## Table of maximum gap near the Fermi level and maximum atomic spin moment for point defects in crystals that contain oxygen

This page lists the maximum gap near the Fermi level and maximum atomic spin moment of 9 point defects in crystals that contain oxygen. I calculated all values with optB86b-vdW in VASP 6.6.1. Before these calculations, the structures had been relaxed with PBEsol.

```
crystal  crystal structure                             defect  max. gap near the Fermi level (eV)  max. spin moment of an atom (μB)
Mg5ZnO6               Amm2       Zn vacancy, cell of 47 atoms                                 2.9                             0.001
ZrO2              P4_2/nmc         Ga-doped, cell of 24 atoms                                 4.0                             0.104
YAl3O6                  R3        Y vacancy, cell of 39 atoms                                 4.9                             0.396
YTaO4                 P2_1          N-doped, cell of 24 atoms                                 2.2                             0.439
BaTiO3                P4mm       Ti vacancy, cell of 39 atoms                                 2.2                             0.455
NaNbO3                 R3c                            16.7% N                                 1.0                             0.495
ZrTiO4              Pmc2_1       Ti vacancy, cell of 23 atoms                                 2.3                             0.819
MgNb2O6            P-42_1m         Ir-doped, cell of 36 atoms                                 1.0                             1.004
ZrMnO3                 R-3  Mn interstitial, cell of 41 atoms                                 0.9                             4.350
```

Maximum atomic spin moment ranges from 0.001 μB for the Zn vacancy in Mg5ZnO6 up to 4.350 μB for the Mn interstitial in ZrMnO3. Crystals with a larger maximum atomic spin moment mostly have a smaller maximum gap near the Fermi level, though not in every case. The Y vacancy in YAl3O6 does not fit the trend. Compared with the Zn vacancy in Mg5ZnO6, its maximum atomic spin moment is larger (0.396 μB against 0.001 μB), while its maximum gap near the Fermi level is larger (4.9 eV against 2.9 eV). Mean maximum atomic spin moment: 1.758 μB for the 3 crystals that contain zirconium, 0.465 μB for all others.